Volumes per atom for a set of crystals that contain aluminium

Here we consider 15 crystals that contain aluminium and report their volumes per atom, which were calculated at the SOGGA level with VASP. Unlike the other columns, the mean atomic mass is fixed by the formula and needs no calculation.

\begin{tabular}{lrrr}
\hline
crystal & structure & mean atomic mass (u) & volume per atom (Å³) \\
\hline
ScHfAl & P4/nmm & 83.48 & 21.276 \\
AlWS4 & Cmmm & 56.51 & 18.367 \\
Zr6AlSnC2 & Fm-3m & 71.71 & 18.124 \\
AlSiP3 & Pnma & 29.60 & 17.251 \\
Ti6AlSnC2 & Fm-3m & 45.69 & 14.407 \\
Hf3AlN2 & Immm & 98.41 & 14.390 \\
Al3Ru3W2 & P-6m2 & 93.98 & 14.192 \\
AlRe2 & I4/mmm & 133.13 & 14.020 \\
MnAl2Re3 & Amm2 & 111.26 & 13.409 \\
AlGaRu2 & Heusler & 74.71 & 13.171 \\
MnAlRe & I4mm & 89.38 & 12.614 \\
Mn3Al2Re & Amm2 & 67.50 & 11.973 \\
Al4C3 & R-3m & 20.57 & 11.444 \\
AlGaCo2 & Heusler & 53.64 & 11.258 \\
Mn2Al & I4/mmm & 45.62 & 11.159 \\
\hline
\end{tabular}

For these crystals, the mean atomic mass and the volume per atom appear to vary independently of one another. The largest volume per atom in the table belongs to ScHfAl (21.276 Å³), and the smallest to Mn2Al (11.159 Å³). The 4 crystals that contain manganese have a mean volume per atom of 12.289 Å³, compared with 15.264 Å³ for the rest.